## Computed elastic constant C33, longitudinal speed of sound and minimum optical phonon frequency for crystals of space group P-6m2

All entries in the table come from PBE calculations in SIESTA 5.4.2 and give the elastic constant C33, longitudinal speed of sound and minimum optical phonon frequency of 8 crystals of space group P-6m2.

| crystal | C33 (GPa) | longitudinal speed of sound (km/s) | min. optical phonon at Γ (cm⁻¹) |
|---|---|---|---|
| LaPtSb | 98.9 | 3.544 | −51.67 |
| Ti4TeSe3 | 208.8 | 5.619 | 93.83 |
| TiMoSi2 | 305.2 | 6.917 | 171.67 |
| Tl3Br2Cl | 32.5 | 2.036 | 20.94 |
| CdCu2Sn | 125.8 | 3.429 | 84.94 |
| Li6CS | 92.1 | 7.030 | 88.79 |
| TaNbN2 | 797.7 | 7.501 | 177.97 |
| Li6SeC | 87.3 | 5.506 | −66.41 |

Crystals with a higher elastic constant C33 tend to have a higher minimum optical phonon frequency as well. The trend does not hold for LaPtSb and Tl3Br2Cl, among others: LaPtSb has the higher elastic constant C33 of the two (98.9 GPa against 32.5 GPa) but a lower minimum optical phonon frequency (−51.67 cm⁻¹ against 20.94 cm⁻¹). Li6SeC sits at the bottom of the minimum optical phonon frequency range with −66.41 cm⁻¹, and TaNbN2 at the top with 177.97 cm⁻¹.

In this table, imaginary phonon frequencies are listed as negative values. Any negative entry therefore means that the structure is unstable in the given form.